# Net spin moment per atom and Poisson's ratio of crystals that contain ruthenium

This table gives net spin moment per atom and Poisson's ratio for 9 crystals that contain ruthenium. Calculations done in VASP at the PBEsol level.

| crystal | net moment per atom (μB) | Poisson's ratio |
|---|---|---|
| Ba2TiRuO6 (Fm-3m) | 0.199 | 0.2616 |
| TiAlRu (I4mm) | 0.213 | 0.3024 |
| Ba2RuSnO6 (Fm-3m) | 0.217 | 0.2555 |
| BaCaAlRuO6 (F-43m) | 0.258 | 0.2579 |
| AlCoRu (I4mm) | 0.680 | 0.2889 |
| MnRu2Sn (Heusler) | 0.768 | 0.3082 |
| Co3Ni2Ru (Pmmm) | 0.950 | 0.3059 |
| FeRu2Sn (Heusler) | 1.025 | 0.3136 |
| FeRu2Pb (Heusler) | 1.052 | 0.3406 |

FeRu2Pb has the highest Poisson's ratio in the table, 0.3406. Ba2RuSnO6 has the lowest, 0.2555. Trend: higher Poisson's ratio, larger net spin moment per atom. It holds for most rows, not all. Not all pairs follow. For Ba2TiRuO6, Poisson's ratio is 0.2616 and net spin moment per atom is 0.199 μB. For Ba2RuSnO6, Poisson's ratio is 0.2555 and net spin moment per atom is 0.217 μB. So the higher Poisson's ratio comes with the smaller net spin moment per atom here. TiAlRu also goes against the trend when compared with BaCaAlRuO6. Its Poisson's ratio is higher (0.3024 vs. 0.2579). Yet its net spin moment per atom is smaller (0.213 μB vs. 0.258 μB). Of these crystals, 3 contain oxygen. Their Poisson's ratios average 0.2583, against 0.3099 for the others.